Table of substitution energy and density of states near the Fermi level for point defects in crystals that contain iron

The table below covers 8 point defects in crystals that contain iron. Its columns give the substitution energy and density of states near the Fermi level. None of these values was measured. They come from PBEsol calculations in VASP 6.6.1.

```
crystal	crystal structure	defect	substitution energy (eV)	DOS within 0.4 eV of the Fermi level (states/eV per atom)
FeNiAs4	R-3m	Al-doped, cell of 24 atoms	0.271	0.50
FeIr4	I4/m	Al-doped, cell of 30 atoms	-1.226	0.92
FeP	Pnma	Se-doped, +4.5% biaxial strain in the (001) plane, cell of 32 atoms	1.127	0.58
GaFe3	Cu3Au type	Sn-doped, −0.75% biaxial strain in the (001) plane, cell of 32 atoms	0.850	0.64
Fe	hcp	Ru-doped, cell of 36 atoms	0.295	1.29
Fe3Sn	Fm-3m	As-doped, cell of 32 atoms	-0.736	0.85
FeCo	CsCl type	W-doped, cell of 32 atoms	1.067	0.99
LaFeSi	P4/nmm	Mn-doped, cell of 24 atoms	0.479	0.88
```

Of all crystals here, Ru-doped Fe has the highest density of states near the Fermi level: 1.29 states/eV per atom. Al-doped FeNiAs4 has the lowest density of states near the Fermi level: 0.50 states/eV per atom. In this table, the density of states near the Fermi level and the substitution energy show no clear relation.

A note on the defects: they carry no charge, and their energies assume atoms are exchanged with the pure elements.